Computed work function and maximum atomic spin moment for a set of films with (0001) faces

Calculations with LDA in GPAW 26.7.0 give the work function and maximum atomic spin moment of the 9 films with (0001) faces listed below. The crystal structures had been relaxed with PBEsol before these calculations.

| crystal | crystal structure | film | work function (eV) | max. spin moment of an atom (μB) |
|---|---|---|---|---|
| Co(0001) | hcp | 11.9 Å | 4.340 | 1.646 |
| LiFe6Ge4(0001) | R-3m | 6.4 Å | 4.948 | 1.731 |
| Co2Ru(0001) | CdI2 type | 12.2 Å | 5.287 | 1.331 |
| Ni2Au(0001) | – | 12 Å, Au at the surface | 5.373 | 0.664 |
| FeCoPt(0001) | – | 12 Å, Pt at the surface | 5.421 | 2.459 |
| FeCo2(0001) | – | 12 Å, Co at the surface | 5.436 | 1.966 |
| Ni(0001) | hcp | 18.1 Å | 5.500 | 0.692 |
| CoNi2(0001) | – | 12 Å, Co at the surface | 5.517 | 1.718 |
| CoNiPt(0001) | – | 12 Å, Pt at the surface | 5.553 | 1.752 |

Of all entries, FeCoPt(0001) shows the largest maximum atomic spin moment and Ni2Au(0001) the smallest maximum atomic spin moment. In this table, the maximum atomic spin moment and the work function show no clear relation. The 6 crystals that contain cobalt have a mean maximum atomic spin moment of 1.812 μB, the others one of 1.029 μB.